**A comparison of crystals that contain phosphorus by effective electron mass and band gap**

I used GPAW with PBE to calculate the effective electron mass and band gap for 9 crystals that contain phosphorus. The table gives the values I obtained. The atomic positions and cell shapes come from a relaxation that I had done before with r2SCAN. I did not calculate the mean atomic mass, since it can be worked out from the chemical formula alone.

<table>
<tr><th>crystal</th><th>structure</th><th>electron mass (mₑ)</th><th>band gap (eV)</th><th>mean atomic mass (u)</th></tr>
<tr><td>In7As2P5</td><td>C2</td><td>0.026</td><td>0.31</td><td>79.2</td></tr>
<tr><td>AlGaSbP</td><td>I-4m2</td><td>0.086</td><td>0.40</td><td>62.4</td></tr>
<tr><td>AlGa3P2N2</td><td>Cm</td><td>0.145</td><td>0.41</td><td>40.8</td></tr>
<tr><td>BeAl2P2S</td><td>P-6m2</td><td>0.356</td><td>0.49</td><td>26.2</td></tr>
<tr><td>CdP2</td><td>I4_122</td><td>0.303</td><td>0.64</td><td>58.1</td></tr>
<tr><td>AlIn2AsP2</td><td>P3m1</td><td>0.069</td><td>0.65</td><td>65.6</td></tr>
<tr><td>AlB2PN2</td><td>I-4m2</td><td>0.356</td><td>1.13</td><td>17.9</td></tr>
<tr><td>ZrP2S6</td><td>Fdd2</td><td>1.649</td><td>2.00</td><td>38.4</td></tr>
<tr><td>BPO4</td><td>I-4</td><td>0.578</td><td>7.64</td><td>17.6</td></tr>
</table>

The effective electron mass and the mean atomic mass mostly move in opposite directions: when the effective electron mass is larger, the mean atomic mass is usually lower. For ZrP2S6 and AlB2PN2, the relation is reversed. The effective electron mass of ZrP2S6 is larger (1.649 mₑ against 0.356 mₑ), but its mean atomic mass is higher (38.4 u against 17.9 u). Averaged over the 5 crystals that contain aluminium, the effective electron mass is 0.202 mₑ. For the remaining crystals the average is 0.639 mₑ.